For 7 point defects in crystals that contain selenium I calculated the change in volume per atom, distance to the site's neighbours and substitution energy with PBE+D3, using CP2K. The results are in the table below.

| crystal | crystal structure | defect | change in volume (%) | mean distance to neighbours (Å) | substitution energy (eV) |
|---|---|---|---|---|---|
| Ge2Se3S | P3m1 | P-doped, cell of 24 atoms | −1.13 | 2.445 | 1.26 |
| Sn2TeSeS2 | P3m1 | Bi-doped, −0.75% biaxial strain in the (0001) plane, cell of 24 atoms | 3.56 | 3.010 | −0.30 |
| BiSbTe2Se | R3m | P-doped, cell of 35 atoms | −1.47 | 2.954 | 1.48 |
| Bi4Se3 | R-3m | Sb-doped, cell of 28 atoms | −0.50 | 2.968 | 0.31 |
| Sn4Te3Se2S3 | Pm | Cl-doped, cell of 24 atoms | 0.47 | 2.885 | −0.88 |
| Cd2SeS | R-3m | Cl-doped, cell of 28 atoms | 1.12 | 2.909 | −0.92 |
| Al2Se2BrCl | Pmm2 | S-doped, −1.2% biaxial strain in the (001) plane, cell of 24 atoms | 0.04 | 2.226 | 1.23 |

Sorting by change in volume per atom puts the crystals roughly, but not exactly, in order of falling substitution energy. Bi-doped Sn2TeSeS2 does not fit the trend. Compared with Cl-doped Sn4Te3Se2S3, its change in volume per atom is larger (3.56 % against 0.47 %), while its substitution energy is higher (−0.30 eV against −0.88 eV).

I treat the defects as neutral, with energies given for atoms exchanged with the pure elements.